## Onset of strong absorption, median optical transition energy, band gap and extinction coefficient at 589 nm for a set of crystals of four elements

The table below lists the onset of strong absorption, median optical transition energy, band gap and extinction coefficient at 589 nm of 10 crystals of four elements, as calculated with mBJ in VASP. The crystal structures had been relaxed beforehand with HSE06.

| crystal | onset of absorption above 10 per μm (eV) | median optical transition energy (eV) | band gap (eV) | extinction coefficient at 589 nm |
|---|---|---|---|---|
| CdCu2SiTe4 (Ama2) | 1.51 | 3.9 | 0.76 | 0.7 |
| CdCu2SiTe4 (I-42m) | 1.77 | 4.0 | 0.96 | 0.9 |
| Mg3BeGe4P8 (C2) | 2.80 | 5.1 | 1.83 | 0.0 |
| MgBeGe2P4 (I-4) | 2.82 | 5.2 | 1.96 | 0.0 |
| Ti2SnPbO6 (I4mm) | 2.89 | 6.9 | 1.74 | 0.0 |
| MgBe3Ge4P8 (C2) | 3.07 | 5.2 | 1.73 | 0.0 |
| Mg2InAgS4 (I-42m) | 3.71 | 7.6 | 2.83 | 0.0 |
| Rb2KNb3O9 (P3m1) | 4.29 | 7.5 | 3.46 | 0.0 |
| Mg3ZnSe2S2 (Cmm2) | 4.80 | 7.7 | 3.84 | 0.0 |
| Mg3ZnSe2S2 (Pm) | 4.80 | 7.7 | 3.72 | 0.0 |

A mean onset of strong absorption of 4.44 eV is found for the 3 crystals that contain sulfur, as against 2.74 eV for the rest of the table. Crystals with a higher onset of strong absorption tend, on the whole, to have a higher median optical transition energy as well. MgBe3Ge4P8 departs from this tendency. Its onset of strong absorption is higher than that of Ti2SnPbO6 (3.07 eV against 2.89 eV), yet its median optical transition energy is lower (5.2 eV against 6.9 eV).